Here we give the lattice parameter a and density of 8 crystals with the cubic perovskite structure. The values come from SCAN calculations in VASP. Unlike the other columns, the mean atomic mass follows directly from the formula.

| crystal | mean atomic mass (u) | a (Å) | density (g/cm³) |
|---|---|---|---|
| CsPbI3 | 144.2 | 6.33 | 4.728 |
| CsSnI3 | 126.5 | 6.22 | 4.357 |
| CsGeI3 | 117.2 | 5.91 | 4.721 |
| BaPbO3 | 78.5 | 4.32 | 8.107 |
| SnPbO3 | 74.8 | 4.07 | 9.186 |
| BaTaO3 | 73.3 | 4.09 | 8.867 |
| PbGeO3 | 65.6 | 3.83 | 9.669 |
| LaAlO3 | 42.8 | 3.78 | 6.584 |

In most cases, a crystal with a higher mean atomic mass also has a larger lattice parameter a. This is a tendency, not a law. BaTaO3 and SnPbO3 are a counterexample. With 74.8 u against 73.3 u, SnPbO3 has the higher mean atomic mass. But its lattice parameter a is smaller: 4.07 Å, against 4.09 Å for BaTaO3. Of the crystals here, 5 contain oxygen. For them the mean lattice parameter a is 4.02 Å, against 6.15 Å for the others.